Crystals of three elements, volume per atom and basal-plane Drude plasma energy

This page lists the volume per atom and basal-plane Drude plasma energy of 10 crystals of three elements. I calculated all values with SG4 in VASP.

```
crystal  structure  volume per atom (Å³)  basal-plane Drude plasma energy (eV)
NbRuGe       P-6m2                 15.08                                  4.83
TaRuGe       P-6m2                 15.07                                  5.06
TaAl2Cu     P4/mmm                 14.60                                  4.92
NbRhIr2     P4/mmm                 14.47                                  5.71
TaCuIr2     P4/mmm                 14.20                                  3.66
NbCo2Rh     P4/mmm                 12.48                                  4.73
TaCo2Cu     P4/mmm                 11.97                                  2.90
V2GeC          R3m                 11.49                                  4.72
ScHfN2        R-3m                 11.22                                  6.76
ScTiN2        R-3m                 10.10                                  5.80
```

I see no clear relation between basal-plane Drude plasma energy and volume per atom in this table. The 3 crystals that contain copper have a mean basal-plane Drude plasma energy of 3.83 eV. The others average 5.37 eV.

The basal-plane Drude plasma energy hardly separates NbRhIr2 (5.71 eV) from ScTiN2 (5.80 eV). The volume per atom does: 14.47 Å³ against 10.10 Å³. The highest basal-plane Drude plasma energy in the table belongs to ScHfN2 (6.76 eV), the lowest to TaCo2Cu (2.90 eV).